Calculated density of states near the Fermi level and Fermi velocity of crystals that contain sulfur

For 9 crystals that contain sulfur, the table gives the density of states near the Fermi level and Fermi velocity. These are calculated values, obtained with LDA (VWN) in FLEUR MaX-R8.1. Before these calculations, the structures were relaxed with a different method, PBEsol. Unlike the other columns, the mean atomic mass needs no calculation of this kind, since the formula alone fixes it.

| crystal | structure | mean atomic mass (u) | DOS within 0.2 eV of the Fermi level (states/eV per atom) | mean Fermi velocity (×10⁵ m/s) |
|---|---|---|---|---|
| KTiS2 | P-3m1 | 37.77 | 0.663 | 2.8 |
| NiS | rock salt | 45.38 | 0.657 | 7.1 |
| TiAgS2 | P-3m1 | 54.96 | 0.629 | 3.3 |
| TiCuS2 | P-3m1 | 43.88 | 0.607 | 3.5 |
| TiS | NiAs type | 39.96 | 0.579 | 2.8 |
| LiTiS2 | P-3m1 | 29.73 | 0.489 | 3.9 |
| YS | rock salt | 60.48 | 0.439 | 9.0 |
| CdCuS2 | C2/m | 60.02 | 0.330 | 5.5 |
| CdPtS2 | P4/mmm | 92.90 | 0.326 | 8.8 |

If we take the 5 crystals that contain titanium, their Fermi velocity averages 3.3 ×10⁵ m/s. For the rest of the table the average is 7.6 ×10⁵ m/s. In most of the table, the mean atomic mass grows with the Fermi velocity, so that a higher Fermi velocity tends to come with a higher mean atomic mass. One exception: LiTiS2 has a higher Fermi velocity than TiAgS2 (3.9 ×10⁵ m/s against 3.3 ×10⁵ m/s), while its mean atomic mass is lower (29.73 u against 54.96 u).